Calculated minimum direct gap and refractive index of crystals of three elements

For 9 crystals of three elements, the table gives the minimum direct gap and refractive index as calculated with PBEsol in Quantum ESPRESSO. The structures come from a prior relaxation with PBE.

```json
[
  {"crystal": "BaBrF (P4/nmm)", "minimum direct gap (eV)": 4.730, "long-wavelength refractive index": 1.806},
  {"crystal": "TiSiO4 (F-43m)", "minimum direct gap (eV)": 4.264, "long-wavelength refractive index": 1.616},
  {"crystal": "HfTiO4 (F-43m)", "minimum direct gap (eV)": 4.019, "long-wavelength refractive index": 1.640},
  {"crystal": "NaNbO3 (R3m)", "minimum direct gap (eV)": 3.381, "long-wavelength refractive index": 2.278},
  {"crystal": "CaTiO3 (Amm2)", "minimum direct gap (eV)": 2.946, "long-wavelength refractive index": 2.364},
  {"crystal": "Mg3ZnO4 (P-43m)", "minimum direct gap (eV)": 2.570, "long-wavelength refractive index": 1.857},
  {"crystal": "SrTiO3 (Amm2)", "minimum direct gap (eV)": 2.489, "long-wavelength refractive index": 2.439},
  {"crystal": "ZnBeO2 (P3m1)", "minimum direct gap (eV)": 2.084, "long-wavelength refractive index": 1.980},
  {"crystal": "BaTiO3 (cubic perovskite)", "minimum direct gap (eV)": 1.868, "long-wavelength refractive index": 2.599}
]
```

The refractive index ranges from 1.616 for TiSiO4 to 2.599 for BaTiO3. Crystals with a higher refractive index tend to have a smaller minimum direct gap, although the trend is not strict. The tendency does not hold for NaNbO3 and Mg3ZnO4. With a refractive index of 2.278, NaNbO3 exceeds Mg3ZnO4 (1.857) in this respect, but its minimum direct gap of 3.381 eV is larger than that of Mg3ZnO4, which is 2.570 eV. CaTiO3 and ZnBeO2 form a further counterexample. Although CaTiO3 has the higher refractive index (2.364 versus 1.980), it has a larger minimum direct gap, with 2.946 eV against 2.084 eV for ZnBeO2.